The entries in the table are the mean nearest-neighbour distance and density of 13 crystals of space group P4/nmm that contain silicon, computed with PBE in GPAW. Unlike the other columns, the mean atomic mass needs no calculation. It is fixed by the formula alone. PBE usually gives volumes slightly larger than measured ones, and so densities that are slightly too low.

| crystal | mean nearest-neighbour distance (Å) | density (g/cm³) | mean atomic mass (u) |
|---|---|---|---|
| SrSiN2 | 1.9994 | 4.60 | 36 |
| NbNiSi | 2.4398 | 6.42 | 60 |
| PdSi | 2.4737 | 7.68 | 67 |
| GaCuSi | 2.5020 | 5.42 | 54 |
| MoSiAs | 2.5737 | 7.07 | 66 |
| CaMnSi | 2.6024 | 3.40 | 41 |
| CePt2Si2 | 2.6055 | 10.88 | 117 |
| WMoSi4 | 2.6081 | 7.94 | 65 |
| NbSiAs | 2.6189 | 6.64 | 65 |
| LaMnSi | 2.6302 | 5.87 | 74 |
| LaPt2Si2 | 2.6351 | 10.46 | 117 |
| HfSiSe | 2.6739 | 8.26 | 95 |
| ZrSiTe | 2.7884 | 6.00 | 82 |

The largest mean nearest-neighbour distance in the table belongs to ZrSiTe (2.7884 Å), the smallest to SrSiN2 (1.9994 Å). As a rule, though not always, a crystal with a higher mean atomic mass also has a larger mean nearest-neighbour distance. PdSi and CaMnSi go against this trend. PdSi has the higher mean atomic mass of the two (67 u against 41 u), yet its mean nearest-neighbour distance, 2.4737 Å, is smaller than that of CaMnSi, 2.6024 Å.